Here we gather the calculated density and lattice parameter c of 7 crystals of space group I4mm that contain tungsten. Every value was obtained with vdW-DF-cx using SIESTA.

\begin{tabular}{lrr}
\hline
crystal & density (g/cm³) & c (Å) \\
\hline
Ti3Cu4W & 8.762 & 11.56 \\
TiCu4W3 & 12.745 & 11.05 \\
HfWO5 & 5.466 & 9.54 \\
NbWO5 & 4.629 & 9.20 \\
TiWO5 & 4.226 & 9.18 \\
WMoO5 & 4.872 & 8.86 \\
WSiO5 & 4.624 & 8.53 \\
\hline
\end{tabular}

The two ends of the table in density are TiCu4W3, with 12.745 g/cm³, and TiWO5, with 4.226 g/cm³, the former having the highest density and the latter the lowest density. On the whole, the lattice parameter c and the density rise together: where the lattice parameter c is larger, the density is mostly higher too, with some exceptions. A counterexample is provided by Ti3Cu4W, whose lattice parameter c of 11.56 Å is larger than the 11.05 Å of TiCu4W3, while its density (8.762 g/cm³) is nevertheless lower than the 12.745 g/cm³ of TiCu4W3. The 3 crystals that contain titanium have a mean density of 8.578 g/cm³, compared with 4.898 g/cm³ for the remaining ones.